# Results for crystals that contain titanium: Debye temperature and electron–phonon coupling constant

The following table contains calculated values of the Debye temperature and electron–phonon coupling constant for 16 crystals that contain titanium. The calculations were performed in the unnamed plane-wave code with r2SCAN.

```
crystal   structure  elastic Debye temperature (K)  electron–phonon coupling λ
TiMoN2        P-6m2                         858.16                         1.2
TiNiWMo       F-43m                         368.39                         0.9
TiTaN2        P-6m2                         629.32                         0.6
TiNbC2       P4/mmm                         871.95                         0.6
TiAlRu2     Heusler                         483.10                         0.5
Ti2AlRu      P4/mmm                         424.62                         0.5
TiAl2Rh      P4/mmm                         482.09                         0.5
Li2TiAl     Heusler                         598.20                         0.5
TiWGe2         P4mm                         399.24                         0.4
Ti2AlCu      P4/mmm                         466.41                         0.4
TiGa         P4/mmm                         470.32                         0.3
TiAl3    Cu3Au type                         632.23                         0.3
HfTiC2       P4/mmm                         666.41                         0.2
TiH2         I4/mmm                         439.40                         0.2
TiC       rock salt                         954.33                         0.2
TiAl3        I4/mmm                         697.77                         0.2
```

- From these data, no systematic connection between electron–phonon coupling constant and Debye temperature can be identified.
- A mean Debye temperature of 830.90 K is obtained for the 3 crystals that contain carbon, against 534.56 K for all others.
- Of the crystals in the table, TiC has the highest Debye temperature, at 954.33 K, and TiNiWMo has the lowest, at 368.39 K.